This table presents the volume per atom and band gap of 11 crystals that contain cadmium. The values were computed with rSCAN using VASP. Mean atomic masses are fixed by the chemical formula and therefore require no calculation.

| crystal | mean atomic mass (u) | volume per atom (Å³) | band gap (eV) |
|---|---|---|---|
| ZnCdO2 (P4/mmm) | 52.45 | 11.650 | 0.000 |
| LiCd (P4/mmm) | 59.67 | 17.954 | 0.000 |
| RbCdSb (P4/nmm) | 106.55 | 34.705 | 0.000 |
| Cd3Ag2Sn (C2/m) | 111.95 | 20.736 | 0.000 |
| Cd5SeS4 (I4/mmm) | 76.93 | 20.905 | 0.289 |
| ZnCdO2 (P3m1) | 52.45 | 14.006 | 0.406 |
| CaCdO2 (P4/mmm) | 46.12 | 13.427 | 0.967 |
| CdTe (zinc blende) | 120.00 | 35.378 | 1.097 |
| CdS (P6_3mc) | 72.23 | 25.428 | 1.548 |
| Mg2Cd2SeS3 (Amm2) | 56.07 | 24.750 | 2.140 |
| Al4CdO7 (C2/c) | 27.69 | 12.136 | 3.777 |

The extremes of the volume per atom in this set are CdTe, at 35.378 Å³, and ZnCdO2 (P4/mmm), at 11.650 Å³, the former being the largest and the latter the smallest. A larger volume per atom is usually accompanied by a higher mean atomic mass in this table.

Not every crystal fits. CdS has a larger volume per atom than Cd3Ag2Sn (25.428 Å³ against 20.736 Å³), but a lower mean atomic mass (72.23 u against 111.95 u). Those 4 crystals in the table that contain oxygen average 12.805 Å³ in volume per atom, while the others average 25.694 Å³.